For this report I calculated the elastic constant C13, Young's modulus and elastic constant C12 of 9 crystals that contain germanium, using PET-OMat-S in UPET, and the results are gathered in the table below. The mean atomic mass is fixed by the formula, so it is not one of the calculated results.

\begin{tabular}{lrrrr}
\hline
crystal & C13 (GPa) & Young's modulus (GPa) & mean atomic mass (u) & C12 (GPa) \\
\hline
SiGe (R3) & 24.9 & 125.3 & 50 & 43.65 \\
CaGeP2 (P3m1) & 29.8 & 18.4 & 44 & 30.97 \\
HfGe5Pb4 (I-4) & 34.5 & 30.9 & 137 & 33.27 \\
Gd2AgGe2 (P4/mbm) & 52.3 & 96.2 & 114 & 56.47 \\
SrRhGe3 (I4mm) & 62.3 & 73.6 & 82 & 65.27 \\
MoSiGe (P4/nmm) & 79.2 & 314.3 & 66 & 117.10 \\
Co3Ni4Ge4 (P3m1) & 91.2 & 135.6 & 64 & 172.84 \\
Hf2V2SiGe (P4mm) & 94.7 & 165.3 & 93 & 175.08 \\
InFe2Co4Ge (P4/nmm) & 154.2 & 164.1 & 67 & 80.69 \\
\hline
\end{tabular}

Looking at the elastic constant C13, the two ends of the range are InFe2Co4Ge at 154.2 GPa and SiGe at 24.9 GPa. On the whole, crystals with a higher elastic constant C12 also have a higher elastic constant C13, although the pattern is not perfect. Co3Ni4Ge4 goes against this. Its elastic constant C12 is higher than that of InFe2Co4Ge (172.84 GPa against 80.69 GPa), yet its elastic constant C13 is lower (91.2 GPa against 154.2 GPa).